For 13 point defects in crystals that contain oxygen we calculated defect formation energy and density of states near the Fermi level with PBE, using VASP, and collected the results in the table.

```json
[
  {"crystal": "CuBiTeO", "crystal structure": "P4/nmm", "defect": "Te-on-Bi antisite, cell of 32 atoms", "defect formation energy (eV)": 2.084, "DOS within 0.4 eV of the Fermi level (states/eV per atom)": 0.19},
  {"crystal": "Sr2CuO3", "crystal structure": "Immm", "defect": "Sr interstitial, cell of 31 atoms", "defect formation energy (eV)": 2.800, "DOS within 0.4 eV of the Fermi level (states/eV per atom)": 0.18},
  {"crystal": "Sc2CO", "crystal structure": "P-6m2", "defect": "Cu interstitial, cell of 33 atoms", "defect formation energy (eV)": 1.086, "DOS within 0.4 eV of the Fermi level (states/eV per atom)": 0.11},
  {"crystal": "RhIr3O8", "crystal structure": "P2/m", "defect": "O vacancy (site 2 of 4), cell of 23 atoms", "defect formation energy (eV)": 3.066, "DOS within 0.4 eV of the Fermi level (states/eV per atom)": 0.54},
  {"crystal": "Ag5Pb2O6", "crystal structure": "P-31m", "defect": "Pb-on-Ag antisite (6-fold site), cell of 26 atoms", "defect formation energy (eV)": 0.032, "DOS within 0.4 eV of the Fermi level (states/eV per atom)": 0.18},
  {"crystal": "Ga2CO", "crystal structure": "P3m1", "defect": "Ga interstitial, cell of 37 atoms", "defect formation energy (eV)": 1.970, "DOS within 0.4 eV of the Fermi level (states/eV per atom)": 0.07},
  {"crystal": "IrO2", "crystal structure": "P4_2/mnm", "defect": "Ir vacancy, cell of 23 atoms", "defect formation energy (eV)": 2.811, "DOS within 0.4 eV of the Fermi level (states/eV per atom)": 0.57},
  {"crystal": "Ir3RuO8", "crystal structure": "Cmmm", "defect": "O vacancy (site 2 of 3), cell of 23 atoms", "defect formation energy (eV)": 3.316, "DOS within 0.4 eV of the Fermi level (states/eV per atom)": 0.50},
  {"crystal": "Ba2NbFeO6", "crystal structure": "Amm2", "defect": "O vacancy (next to 1 Nb), cell of 29 atoms", "defect formation energy (eV)": 3.559, "DOS within 0.4 eV of the Fermi level (states/eV per atom)": 0.22},
  {"crystal": "LiTiO2", "crystal structure": "I4_1/amd", "defect": "Li-on-Ti antisite, cell of 32 atoms", "defect formation energy (eV)": 0.073, "DOS within 0.4 eV of the Fermi level (states/eV per atom)": 0.28},
  {"crystal": "RhO2", "crystal structure": "P4_2/mnm", "defect": "H interstitial, cell of 25 atoms", "defect formation energy (eV)": -0.616, "DOS within 0.4 eV of the Fermi level (states/eV per atom)": 0.56},
  {"crystal": "CdFeO2", "crystal structure": "R-3m", "defect": "Cd-on-Fe antisite, cell of 28 atoms", "defect formation energy (eV)": -0.427, "DOS within 0.4 eV of the Fermi level (states/eV per atom)": 0.32},
  {"crystal": "TaHgO3", "crystal structure": "cubic perovskite", "defect": "O vacancy, cell of 39 atoms", "defect formation energy (eV)": 3.499, "DOS within 0.4 eV of the Fermi level (states/eV per atom)": 0.25}
]
```

The density of states near the Fermi level ranges from 0.07 states/eV per atom for the Ga interstitial in Ga2CO up to 0.57 states/eV per atom for the Ir vacancy in IrO2. For these crystals, the density of states near the Fermi level and the defect formation energy show no evident connection. A mean density of states near the Fermi level of 0.54 states/eV per atom holds for the 3 crystals that contain iridium, compared with 0.24 states/eV per atom for the others. We treat the defects as neutral, with energies for atoms exchanged with the pure elements.